Below are 9 crystals of space group Fmm2 with their density and volume per atom, as calculated using VASP with PBEsol.

```
crystal,density (g/cm³),volume per atom (Å³)
Ga2In2Sb3P,5.5,29.06
PtIr7,22.4,14.26
Ag12Sn3Sb,10.1,18.27
Cs2Au2Br3Cl3,5.4,31.20
Zn2Cd2SeS3,4.9,22.66
LuVCd,9.2,20.42
CdCu2SnTe2S2,5.7,24.87
TaNbWSi6,8.2,14.07
Si2GePb2C3,7.3,16.56
```

The largest volume per atom in the table belongs to Cs2Au2Br3Cl3 (31.20 Å³), the smallest to TaNbWSi6 (14.07 Å³). Where volume per atom is larger, density is usually lower. Against the tendency, Ga2In2Sb3P shows a larger volume per atom than Zn2Cd2SeS3 (29.06 Å³ vs. 22.66 Å³), while its density is higher (5.5 g/cm³ vs. 4.9 g/cm³). The higher density of Ga2In2Sb3P despite its larger volume per atom comes from its heavier atoms, 95.7 u on average against 66.3 u for Zn2Cd2SeS3. The same break in the pattern appears for Ag12Sn3Sb and TaNbWSi6. Ag12Sn3Sb's volume per atom is larger, at 18.27 Å³ against 14.07 Å³, whereas Ag12Sn3Sb's density is higher, at 10.1 g/cm³ against 8.2 g/cm³. Why is Ag12Sn3Sb denser than TaNbWSi6 when its volume per atom is larger? Its atoms weigh more on average, 110.8 u against 69.6 u, and that accounts for it. PtIr7 and TaNbWSi6 have nearly the same volume per atom (14.26 Å³ and 14.07 Å³) but clearly different densities (22.4 g/cm³ and 8.2 g/cm³).